# Computed maximum atomic spin moments in crystals of space group Pm

For this exercise I calculated the maximum atomic spin moments of 6 crystals of space group Pm with vdW-DF-cx, running SIESTA, and collected the results in the table below. The crystal structures come from an earlier relaxation with PBEsol. The formula alone fixes the mean atomic mass, so this column does not depend on the calculations.

| crystal | mean atomic mass (u) | max. spin moment of an atom (μB) |
|---|---|---|
| Co3NiGe2 | 63.5 | 0.504 |
| FeCo2Ni5 | 58.4 | 2.609 |
| FeCo2Ni2Pd3 | 76.3 | 2.927 |
| FeCo2Ni3Pd2 | 70.3 | 2.821 |
| FeCo2NiPd4 | 82.3 | 2.974 |
| FeCo2Pd5 | 88.2 | 3.057 |

As a rule, where the maximum atomic spin moment is larger, the mean atomic mass is higher too. Compare FeCo2Ni5 with Co3NiGe2: with maximum atomic spin moment values of 2.609 μB and 0.504 μB, the maximum atomic spin moment of FeCo2Ni5 is larger. Its mean atomic mass, however, is lower, at 58.4 u against 63.5 u. No crystal in the table has a maximum atomic spin moment above that of FeCo2Pd5 (3.057 μB) or below that of Co3NiGe2 (0.504 μB).